# Maximum gap near the Fermi level, distance to the site's neighbours and change in volume per atom of point defects in crystals that contain aluminium

The maximum gap near the Fermi level, distance to the site's neighbours and change in volume per atom shown here for 8 point defects in crystals that contain aluminium were not measured but calculated, with PBE as implemented in CP2K.

| crystal | crystal structure | defect | max. gap near the Fermi level (eV) | mean distance to neighbours (Å) | change in volume (%) |
|---|---|---|---|---|---|
| Al2GaInSe6 | Cm | 25% Ge | 0.27 | 2.5423 | 1.187 |
| Al3GaSb4 | R3m | 8.33% Zn | 0.41 | 2.6635 | -0.235 |
| Al3SbAs2 | I-4m2 | S-doped, cell of 30 atoms | 1.19 | 2.4707 | -2.606 |
| Al2AsP | P-4m2 | Se-doped, cell of 32 atoms | 1.24 | 2.5694 | -0.332 |
| AlInP2 | P3m1 | 11.1% Zn | 1.35 | 2.4315 | -0.242 |
| Al2GaN3 | P6_3mc | 4.17% O | 2.33 | 2.0001 | 0.786 |
| AlGaO3 | R32 | 8.33% F | 2.83 | 2.2544 | 4.801 |
| CsAlO2 | Fd-3m | N-doped, cell of 32 atoms | 3.21 | 1.8580 | 0.987 |

Of the crystals in the table, N-doped CsAlO2 had the largest maximum gap near the Fermi level, at 3.21 eV, and Al2GaInSe6 with 25% Ge the smallest, at 0.27 eV. A tendency was apparent for the distance to the site's neighbours to be smaller in crystals whose maximum gap near the Fermi level was larger. An exception to this tendency was Al3GaSb4 with 8.33% Zn: its maximum gap near the Fermi level was larger than that of Al2GaInSe6 with 25% Ge (0.41 eV against 0.27 eV), yet its distance to the site's neighbours was larger (2.6635 Å against 2.5423 Å).